Runs in UPET with PET-MAD-S 1.6 gave the mean nearest-neighbour distances of the 10 crystals of space group P2_1/m listed in the table. The column for mean atomic mass came from the chemical formula alone, not from any calculation.

| crystal | mean atomic mass (u) | mean nearest-neighbour distance (Å) |
|---|---|---|
| Cs2HfS3 | 90.1 | 2.7838 |
| In5S5Cl | 70.0 | 2.6335 |
| NiCu2Ag | 73.4 | 2.5209 |
| Ni3Te2 | 86.3 | 2.5146 |
| TiVSi4 | 35.2 | 2.4556 |
| Si2GeSn | 61.9 | 2.4370 |
| NiRuGe2 | 76.3 | 2.3994 |
| Si5Ge | 35.5 | 2.3594 |
| K2BiPCO7 | 36.8 | 1.6956 |
| CsPH2O4 | 28.7 | 1.4688 |

Crystals with a larger mean nearest-neighbour distance mostly had a higher mean atomic mass as well. One case ran the other way: In5S5Cl, with the larger mean nearest-neighbour distance (2.6335 Å against 2.5146 Å for Ni3Te2), had a mean atomic mass of 70.0 u, lower than the 86.3 u of Ni3Te2. For TiVSi4 and NiRuGe2 the tendency did not hold either. The mean nearest-neighbour distance was 2.4556 Å for TiVSi4 and 2.3994 Å for NiRuGe2, so the mean nearest-neighbour distance of TiVSi4 was larger. The mean atomic mass was 35.2 u for TiVSi4 and 76.3 u for NiRuGe2, so the mean atomic mass of TiVSi4 was lower. The mean nearest-neighbour distance of NiRuGe2 (2.3994 Å) was close to that of Si5Ge (2.3594 Å). Their mean atomic mass still differed clearly, at 76.3 u against 35.5 u.